Density, formation energy, density of states near the Fermi level and lattice parameter a of crystals with the Heusler structure

Each row of the table belongs to one of 8 crystals with the Heusler structure and gives density, formation energy, density of states near the Fermi level and lattice parameter a, calculated with r2SCAN+rVV10 in VASP.

```
crystal  density (g/cm³)  formation energy (eV/atom)  DOS within 0.2 eV of the Fermi level (states/eV per atom)   a (Å)
TiNbMo2             8.52                     -0.0683                                                       1.11  6.3772
AlOs2Mo            14.66                     -0.2015                                                       0.61  6.1098
V2FeW              10.94                      0.0241                                                       0.40  5.9184
V2FeMo              8.22                     -0.0478                                                       0.39  5.8955
Li2AlTl             5.77                     -0.1257                                                       0.28  6.5591
CuAu2Sn            13.65                      0.0350                                                       0.26  6.5446
ZrZnIr2            14.41                     -0.7526                                                       0.10  6.2943
NbAlOs2            13.95                     -0.5445                                                       0.06  6.1996
```

The lattice parameter a does not follow the density of states near the Fermi level in any clear way across these crystals. Li2AlTl shows the largest lattice parameter a here (6.5591 Å), V2FeMo the smallest (5.8955 Å).